**Crystals of space group I-4m2: elastic constant C44 and effective hole mass**

Unnamed-code calculations with PBEsol give the elastic constant C44 and effective hole mass of the 13 crystals of space group I-4m2 listed here.

| crystal | C44 (GPa) | hole mass (mₑ) |
|---|---|---|
| YTaSi2O8 | 94 | 2.4 |
| Ti2SiGeO8 | 94 | 2.0 |
| LaTaSi2O8 | 60 | 1.2 |
| NbGaO4 | 34 | 1.2 |
| YSc2InN4 | 135 | 0.4 |
| Al5As2P3 | 56 | 0.3 |
| Be4CdTe5 | 38 | 0.3 |
| AlGa4P5 | 65 | 0.2 |
| AlGa2In2P5 | 53 | 0.2 |
| Al2InAs2P | 46 | 0.2 |
| Cd5TeSe2S2 | 22 | 0.2 |
| ZnCd4Te4Se | 21 | 0.1 |
| MgZn2Hg2Te5 | 22 | 0.1 |

The elastic constant C44 ranges from 21 GPa for ZnCd4Te4Se to 135 GPa for YSc2InN4. A larger effective hole mass tends to go with a higher elastic constant C44. An exception is NbGaO4: its effective hole mass is larger than that of AlGa4P5 (1.2 mₑ against 0.2 mₑ), yet its elastic constant C44 is lower (34 GPa against 65 GPa). The 4 crystals that contain tellurium have a mean elastic constant C44 of 26 GPa, against 71 GPa for the rest.